# Table of mean nearest-neighbour distance, density and band gap for crystals of space group Cm

For 20 crystals of space group Cm, the table reports the mean nearest-neighbour distance, density and band gap as calculated with PBE+D3 in CP2K. Unlike the other columns, the mean atomic mass follows directly from the formula, not from the calculations.

```
crystal,mean nearest-neighbour distance (Å),mean atomic mass (u),density (g/cm³),band gap (eV)
Hg3SeS2,2.58,124,7.6,0.000
Bi4TeSeS4,2.83,117,6.9,0.463
Bi2Sb2Te3S3,2.88,114,6.5,0.427
GeSn2Sb,2.86,108,6.8,0.000
Sb4Te3Se2S,2.93,106,5.9,0.162
GaIn4Sb3P2,2.59,96,5.2,0.000
GaGeSn2,2.77,95,6.7,0.000
InBi2SbS6,2.59,85,5.6,0.839
Zn3CdHg2S6,2.40,75,5.6,0.766
Al2GaInSb2AsP,2.51,73,4.5,0.484
Ga4SbAs2P,2.45,73,5.0,0.000
Ga2BSbAs2,2.27,70,5.4,0.000
SiGe7,2.46,67,4.8,0.000
MgZn3Se4,2.47,67,4.7,1.445
Al4In8SbAsP10,2.47,64,4.2,0.557
Al2InAsP2,2.42,51,3.7,1.343
AlGa3AsP3,2.38,50,3.9,1.347
MgZn2Cd3O6,2.05,49,5.6,0.327
AlGa2InS6,2.37,47,3.9,1.001
Si7Ge3C4,2.01,33,3.9,0.000
```

The mean atomic mass and the mean nearest-neighbour distance mostly rise together: a higher mean atomic mass usually comes with a larger mean nearest-neighbour distance. One exception involves Zn3CdHg2S6 and MgZn3Se4. The mean atomic mass of Zn3CdHg2S6 (75 u) exceeds that of MgZn3Se4 (67 u), while its mean nearest-neighbour distance (2.40 Å) is smaller than that of MgZn3Se4 (2.47 Å). These calculations say nothing about whether every crystal listed here can be made, and some are known only on paper.